This table holds calculated values of maximum atomic spin moments for 14 crystals of space group Fm-3m. The calculations used PBEsol and were run in FLEUR MaX-R8.1. All crystals entered the calculations in structures previously relaxed with r2SCAN. No calculation was needed for the mean atomic mass, which follows from the formula.

| crystal | max. spin moment of an atom (μB) | mean atomic mass (u) |
|---|---|---|
| Fe7Ru | 2.8 | 61.50 |
| Fe7Co | 2.6 | 56.23 |
| HfVF6 | 2.5 | 42.93 |
| Sr2FeBiO6 | 3.5 | 53.61 |
| Sr2FeRuO6 | 3.5 | 42.81 |
| Sr2NiWO6 | 1.6 | 51.38 |
| MnNi6Sn | 3.3 | 65.73 |
| Cs2NaVCl6 | 1.8 | 55.25 |
| Ba2GaOsO6 | 1.5 | 63.06 |
| La2AlFeO6 | 3.9 | 45.66 |
| Sr2HfFeO6 | 1.6 | 50.56 |
| Sr2FeSnO6 | 3.0 | 44.58 |
| TiSnH6 | 1.1 | 21.58 |
| Sr2ZrFeO6 | 1.7 | 41.83 |

Of all entries, La2AlFeO6 has the largest maximum atomic spin moment, 3.9 μB, and TiSnH6 the smallest, 1.1 μB. In these data, the maximum atomic spin moment does not follow the mean atomic mass in any clear way.